Density, formation energy and mean nearest-neighbour distance of crystals of space group R-3m

For 7 crystals of space group R-3m, the density, formation energy and mean nearest-neighbour distance were calculated with PBE in VASP. The results are listed in the table below. No calculation is involved in the mean atomic mass, which follows from the composition given by the formula.

```
crystal    mean atomic mass (u)  density (g/cm³)  formation energy (eV/atom)  mean nearest-neighbour distance (Å)
W3Mo                        162            16.72                      −0.003                                 2.75
MgHg                        112             8.19                      −0.169                                 2.98
Hf6AlC7                      84            11.48                      −0.755                                 2.29
TaNb3C4                      63             9.36                      −0.629                                 2.24
Zr4HfC2O3                    62             8.12                      −1.871                                 2.28
ZrTi6N7                      34             5.68                      −1.715                                 2.14
Mg4Cu3O7                     29             4.94                      −1.722                                 2.12
```

No crystal in the table exceeds the density of W3Mo, which is 16.72 g/cm³, and none falls below that of Mg4Cu3O7, which is 4.94 g/cm³. As a rule, a higher density goes with a higher mean atomic mass, though not in every case. The tendency does not hold for Hf6AlC7 and MgHg. The density of Hf6AlC7, 11.48 g/cm³, is higher than that of MgHg, 8.19 g/cm³, but its mean atomic mass, 84 u, is lower than the 112 u of MgHg. Compared with Hf6AlC7, MgHg has heavier atoms and nevertheless a lower density. This is explained by the volume per atom, which is 22.8 Å³ for MgHg and 12.2 Å³ for Hf6AlC7. In the ratio of mass to volume, the volume difference dominates.